All values in the table were calculated with r2SCAN+D3(BJ) in GPAW 26.7.0 and give the gap between filled and empty levels and defect formation energy of 9 point defects in crystals that contain tin.

```
crystal    crystal structure                                             defect  gap between filled and empty levels (eV)  defect formation energy (eV)
SnSe2              CdI2 type                Sn-on-Se antisite, cell of 27 atoms                                     0.000                          3.68
Sn3Se5S                 P31m                   H interstitial, cell of 28 atoms                                     0.000                          0.60
TiSnSeS3                P3m1                       Se vacancy, cell of 23 atoms                                     0.140                          1.53
PtSnSe2S2               P3m1                Se-on-Pt antisite, cell of 24 atoms                                     0.281                          2.11
Al2CdSnO6              P-3m1         O vacancy (next to 1 Al), cell of 29 atoms                                     0.737                          3.01
HfSnSe3S                P3m1                 S-on-Hf antisite, cell of 24 atoms                                     0.793                          6.16
MgSn3O4                 Pmm2  Mg-on-Sn antisite (site 2 of 2), cell of 32 atoms                                     0.976                         -2.10
Sn4Se7S                   Pm   S-on-Se antisite (site 2 of 7), cell of 24 atoms                                     1.006                         -0.22
Sn4SeS7                   Cm         Sn vacancy (site 3 of 4), cell of 23 atoms                                     1.158                          3.84
```

For these crystals, gap between filled and empty levels and defect formation energy are not clearly related.

All defects are neutral. Their energies are given for exchange of atoms with the pure elements.